**Calculated lattice parameter c, formation energy and bulk modulus of crystals of space group R-3c that contain tin**

Calculated lattice parameter c, formation energy and bulk modulus are given for 8 crystals of space group R-3c that contain tin, using PBEsol as implemented in the unnamed code. Unlike the other columns, the mean atomic mass comes from the formula alone.

```
crystal   c (Å)  formation energy (eV/atom)  mean atomic mass (u)  bulk modulus (GPa)
AgAu2Sn3  16.65                      -0.149                142.99               85.39
Au2PdSn3  16.78                      -0.330                142.75              100.09
CuAu2Sn3  15.98                      -0.157                135.60               91.43
NiAu2Sn3  16.22                      -0.204                134.79              101.72
CuAg2Sn3  16.00                       0.001                105.90               80.58
CuPd2Sn3  15.97                      -0.388                105.42              113.34
Cu2AgSn3  15.46                      -0.019                 98.52               85.63
Ni2CuSn3  15.01                      -0.226                 89.51              117.88
```

A larger lattice parameter c mostly goes with a higher mean atomic mass, though not in every case. This does not hold for Au2PdSn3 and AgAu2Sn3: Au2PdSn3 has the larger lattice parameter c (16.78 Å against 16.65 Å), but its mean atomic mass is lower (142.75 u against 142.99 u).